# Calculated density and lattice parameter a of crystals of space group I-42m that contain tellurium

Calculations with LDA in SIESTA were carried out for 11 crystals of space group I-42m that contain tellurium, and the resulting density and lattice parameter a are collected below. Mean atomic masses are given for reference and were obtained from the formulae, not from the calculations. Whether each of these crystals can actually be made is not established by such calculations, and some exist only on paper.

```
crystal,density (g/cm³),mean atomic mass (u),a (Å)
In4GeBi2Te,6.53,134.7,6.4845
AlAgHg2Te4,6.89,130.8,6.3745
CdAu2SiTe4,7.34,130.6,6.2452
In4GeSb2Te,5.74,112.9,6.3919
AlCd2AgTe4,5.77,108.8,6.3351
CdCu2GeTe4,6.14,102.8,6.1239
CdCu2SiTe4,5.96,97.2,6.0776
Zn2AlAgTe4,5.63,97.0,6.1511
AlCu2AgTe4,6.00,96.5,6.0251
AlNi2AgTe4,6.22,95.3,5.9188
Cd4TeSeS2,5.54,90.0,6.0061
```

Values of the lattice parameter a range from 5.9188 Å for AlNi2AgTe4 to 6.4845 Å for In4GeBi2Te. The lattice parameter a and the mean atomic mass tend to rise together, with a larger lattice parameter a usually accompanied by a higher mean atomic mass. One departure from this is found for In4GeSb2Te compared with AlAgHg2Te4. The lattice parameter a is larger for In4GeSb2Te (6.3919 Å against 6.3745 Å), but the mean atomic mass is lower (112.9 u against 130.8 u). Averaged over the 3 crystals that contain germanium, the lattice parameter a is 6.3334 Å. For the remaining crystals the average is 6.1417 Å.